### Calculated density of states near the Fermi level and lattice parameter a of crystals of space group P4/m

For 7 crystals of space group P4/m, the density of states near the Fermi level and lattice parameter a were calculated with r2SCAN in the unnamed code, and the results are collected in the following table. It should be borne in mind that the mean atomic mass is determined by the chemical formula alone and was not calculated.

| crystal | DOS within 0.2 eV of the Fermi level (states/eV per atom) | mean atomic mass (u) | a (Å) |
|---|---|---|---|
| LuYAl4C4 | 0.27 | 42.0 | 6.4541 |
| CrReS6 | 0.42 | 53.8 | 5.8674 |
| Zn4GaNi5 | 0.49 | 62.5 | 6.5130 |
| Ta2Al3 | 0.40 | 88.6 | 6.3052 |
| La4InSi4Sn | 0.43 | 90.2 | 7.5623 |
| Ta2Ga3 | 0.45 | 114.2 | 6.3277 |
| Ta2In3 | 0.54 | 141.3 | 6.6141 |

- The density of states near the Fermi level ranges from 0.27 states/eV per atom for LuYAl4C4 to 0.54 states/eV per atom for Ta2In3.
- Crystals with a higher density of states near the Fermi level tend to have a higher mean atomic mass as well.
- Comparison of Zn4GaNi5 with La4InSi4Sn shows a departure from this pattern. The density of states near the Fermi level of Zn4GaNi5 is higher (0.49 states/eV per atom compared with 0.43 states/eV per atom), whereas its mean atomic mass is lower (62.5 u compared with 90.2 u).
- In the series Ta2Al3 0.40 states/eV per atom, Ta2Ga3 0.45 states/eV per atom, Ta2In3 0.54 states/eV per atom, in which a single element is replaced by the next one down its group, the density of states near the Fermi level rises at each step.